Listed below are layer spacing, band gap and mean nearest-neighbour distance for 12 sheets that contain sulfur. None of the values is measured, since all come from PBE+D3(BJ) calculations in the unnamed code.

```
crystal            form  layer spacing (Å)  band gap (eV)  mean nearest-neighbour distance (Å)
HfSeS          4 layers               5.89          0.590                                2.584
GaIn3Se3S      3 layers               8.16          0.861                                2.542
NbS2           5 layers               5.79          0.000                                2.467
Zr3SnS8        3 layers               5.75          0.000                                2.567
Hf2Se3S        2 layers               6.07          0.485                                2.614
AlGa2In3Se3S3  2 layers               7.89          1.180                                2.491
Sn3Se5S        4 layers               6.00          0.635                                2.681
TiSnS4         2 layers               5.66          0.000                                2.464
W4SeS7         2 layers               6.12          1.326                                2.419
InS            5 layers               4.10          1.335                                2.559
Sb4Te2SeS3     2 layers               9.52          0.416                                2.780
TiSnSe2S2      3 layers               5.92          0.000                                2.505
```

Sb4Te2SeS3 shows the largest mean nearest-neighbour distance in the table, with 2.780 Å. W4SeS7 lies at the other end, with 2.419 Å. Knowing the layer spacing of a crystal in this table says little about its mean nearest-neighbour distance.